# Volumes per atom for a set of crystals that contain aluminium

The table below lists the volumes per atom of 10 crystals that contain aluminium, calculated with SevenNet-0 in SevenNet. The mean atomic mass column does not come from the calculations but from the chemical formula.

```
crystal               mean atomic mass (u)  volume per atom (Å³)
Al2Au (antifluorite)                  83.6                18.584
Be2AlNi3 (P-3m1)                      36.8                10.011
ZnAl2S4 (spinel)                      35.4                18.352
AlBSbAs (Pm)                          58.6                20.551
AlGaAsN (Pmm2)                        46.4                16.374
Al5GaN6 (P3m1)                        24.1                10.823
Al6CoNiRu (P3m1)                      42.3                15.724
Al4Sb3P (P-43m)                       63.0                27.377
Al3InO6 (R3)                          29.2                 9.709
Al5Cu3AgAu (Cm)                       63.0                15.484
```

Of all the crystals here, Al4Sb3P has the largest volume per atom (27.377 Å³), while Al3InO6 has the smallest (9.709 Å³). There is a general tendency for the mean atomic mass and the volume per atom to rise together, though not in every case. This does not hold for Al5Cu3AgAu and ZnAl2S4. Although Al5Cu3AgAu has a higher mean atomic mass, 63.0 u against 35.4 u, its volume per atom of 15.484 Å³ is smaller than the 18.352 Å³ of ZnAl2S4.